Bulk modulus, formation energy, transverse speed of sound and volume per atom of crystals that contain tungsten from calculation

In a series of VASP 6.6.1 calculations with PBEsol, the bulk modulus, formation energy, transverse speed of sound and volume per atom were determined for 14 crystals that contain tungsten, and the table summarizes the outcome.

```
crystal,bulk modulus (GPa),formation energy (eV/atom),transverse speed of sound (km/s),volume per atom (Å³)
MgZnW2O8 (P2),152.2,-2.26,2.908,11.0
W3MoO12 (P4/mmm),240.9,-2.13,4.485,13.8
WSn3O8 (Immm),161.7,-1.77,3.279,12.3
RuWO5 (Amm2),218.5,-1.65,3.689,12.8
WMo3N4 (P-6m2),391.3,-0.60,4.655,9.9
TaW2B6 (R-3m),323.5,-0.33,3.437,8.8
Ti2AlW (P4/mmm),153.7,-0.29,3.145,15.8
PtW (Pmma),330.2,-0.27,2.805,15.1
Nb5WMo4 (P4/mmm),237.1,-0.12,2.888,16.3
CuIr2W (P4/mmm),290.7,-0.11,2.710,13.9
TiTaW2 (P4/mmm),234.5,-0.01,2.089,16.1
WAs2 (I4/mcm),175.1,0.08,2.702,16.5
W5Mo3 (R32),302.3,0.09,2.838,15.8
WSi3C4 (P-43m),207.9,0.25,4.147,11.2
```

On the whole, the transverse speed of sound is lower where the volume per atom is larger, even if not every pair of crystals follows this pattern. An exception to the trend appears when W3MoO12 is compared with MgZnW2O8. The volume per atom of W3MoO12, 13.8 Å³, is larger than that of MgZnW2O8, 11.0 Å³, and still its transverse speed of sound is higher, 4.485 km/s against 2.908 km/s. The same kind of deviation also occurs for Nb5WMo4 relative to CuIr2W, where a larger volume per atom (16.3 Å³ versus 13.9 Å³) is accompanied by a transverse speed of sound that is higher (2.888 km/s versus 2.710 km/s). The transverse speed of sound of WMo3N4, 4.655 km/s, is the highest in the set, whereas that of TiTaW2, 2.089 km/s, is the lowest.